### Maximum zone-centre phonon frequency without LO shift, volume per atom, density and band gap of crystals of space group R3m

Each of the 7 crystals of space group R3m below appears with its maximum zone-centre phonon frequency without LO shift, volume per atom, density and band gap. The values come from calculations with revPBE+D3(BJ) in VASP.

| crystal | max. phonon at Γ, no LO shift (cm⁻¹) | volume per atom (Å³) | density (g/cm³) | band gap (eV) |
|---|---|---|---|---|
| NaAlSeS | 599.2 | 24.60 | 2.717 | 1.1 |
| Al2TeSe | 456.9 | 26.68 | 4.054 | 0.9 |
| ZnCdTeSe | 213.3 | 27.98 | 5.703 | 0.9 |
| AlCuSeS | 537.2 | 19.41 | 4.310 | 0.4 |
| MgSnN2 | 661.9 | 13.99 | 5.075 | 0.0 |
| ZnHgTeS | 297.2 | 26.61 | 6.640 | 0.0 |
| AlAgSeS | 542.8 | 22.68 | 4.502 | 0.0 |

At the top of the range in maximum zone-centre phonon frequency without LO shift stands MgSnN2 with 661.9 cm⁻¹. At the bottom stands ZnCdTeSe with 213.3 cm⁻¹. Crystals with a larger volume per atom tend to have a lower maximum zone-centre phonon frequency without LO shift. One exception involves NaAlSeS and AlCuSeS. Although NaAlSeS has the larger volume per atom, with 24.60 Å³ against 19.41 Å³, its maximum zone-centre phonon frequency without LO shift of 599.2 cm⁻¹ is higher than that of AlCuSeS, 537.2 cm⁻¹. Averaged over the 3 crystals that contain tellurium, the maximum zone-centre phonon frequency without LO shift comes to 322.5 cm⁻¹, compared with 585.3 cm⁻¹ for the rest.